For 9 crystals of space group Amm2 that contain tin, the table gives formation energies. Everything in it was computed with PET-OMat-S in UPET 0.3.1. Mean atomic mass is just worked out from the formula, so it isn't a computed result like the other columns.

| crystal | formation energy (eV/atom) | mean atomic mass (u) |
|---|---|---|
| Si3Ge3SnC | 0.413 | 54.1 |
| Si7Sn | 0.084 | 39.4 |
| Mn5FeSn2 | 0.084 | 71.0 |
| Cu3Ag3Sn2 | 0.050 | 94.0 |
| GaCu4Ag2Sn | 0.015 | 82.3 |
| Mn5NiGeSn | 0.002 | 65.6 |
| CuAg11Sn4 | -0.005 | 107.8 |
| Cu3Au3Sn2 | -0.019 | 127.4 |
| ZrCo2SnH6 | -0.072 | 33.4 |

I don't see any clear relation between the mean atomic mass and the formation energy in this table. At the top end for formation energy is Si3Ge3SnC with 0.413 eV/atom. At the bottom is ZrCo2SnH6 with -0.072 eV/atom.